# Net spin moment per atom and degree of spin polarisation near the Fermi level across crystals that contain oxygen

For 8 crystals that contain oxygen we have calculated the net spin moment per atom and degree of spin polarisation near the Fermi level with LDA, using CP2K, and the results are collected in the following table. The crystal structures used here had been relaxed beforehand with PBE+D3(BJ). The column for the mean atomic mass requires no calculation, as it is given by the formula of each crystal.

```
crystal           mean atomic mass (u)  net moment per atom (μB)  degree of spin polarisation (%)
VBrO (Pmmn)                       48.9                     0.667                            100.0
VClO (Pmmn)                       34.1                     0.667                            100.0
CoO2 (CdI2 type)                  30.3                     0.292                             63.2
V2CO2 (I-4m2)                     29.2                     0.128                             40.3
CoSO (P3m1)                       35.7                     0.119                             30.1
VGaSe2O2 (P-6m2)                  51.8                     0.070                             31.5
VInSe2O2 (P-6m2)                  59.3                     0.068                             25.4
VBiSe2O2 (P-6m2)                  75.0                     0.044                             18.1
```

In most cases, a crystal with a larger net spin moment per atom also has a higher degree of spin polarisation near the Fermi level, though this should be read as a tendency rather than a strict rule. Looking closely, CoSO and VGaSe2O2 do not fit the pattern. The net spin moment per atom is 0.119 μB for CoSO and 0.070 μB for VGaSe2O2, while the degree of spin polarisation near the Fermi level is 30.1 % for CoSO and 31.5 % for VGaSe2O2, so the degree of spin polarisation near the Fermi level of CoSO is lower. The 3 crystals that contain selenium have a mean net spin moment per atom of 0.061 μB, while the remaining ones average 0.375 μB.